Calculated electron affinity and minimum direct gap for films that contain sulfur

The values in the table are computed ones: the electron affinity and minimum direct gap of 11 films that contain sulfur, from PBE runs in PySCF 2.15.1. The crystal structures were relaxed beforehand with PBEsol, a different method from the one used for these values.

```
crystal         crystal structure                    film  electron affinity (eV)  minimum direct gap (eV)
SnS2(110)                   I-42d                  10.2 Å                    4.99                     1.53
CdHgS2(11-20)                 R3m                   4.1 Å                    4.05                     1.69
CdS(11-20)               wurtzite                   6.2 Å                    3.86                     2.15
VGaS4(110)                   Cmcm                   5.6 Å                    3.73                     0.90
CdHgTeS(11-20)                  –  8 Å, Te at the surface                    3.73                     1.59
Sn2TeS(11-20)                R-3m                   4.3 Å                    3.63                     1.33
Cd2TeS(11-20)                   –  8 Å, Te at the surface                    3.56                     2.02
PbS(001)                rock salt                  14.8 Å                    3.43                     0.74
ZnS(110)              zinc blende                   3.8 Å                    3.19                     2.90
KLiZnS2(100)                I-4m2                   5.9 Å                    3.15                     1.47
CaS(001)                rock salt                   8.5 Å                    2.29                     2.55
```

The largest electron affinity belongs to SnS2(110) (4.99 eV), the smallest electron affinity to CaS(001) (2.29 eV). Knowing the electron affinity of a crystal in this table tells you little about its minimum direct gap. For ZnS(110) the electron affinity is 3.19 eV, for KLiZnS2(100) it is 3.15 eV, almost the same. Their minimum direct gap, on the other hand, is 2.90 eV and 1.47 eV.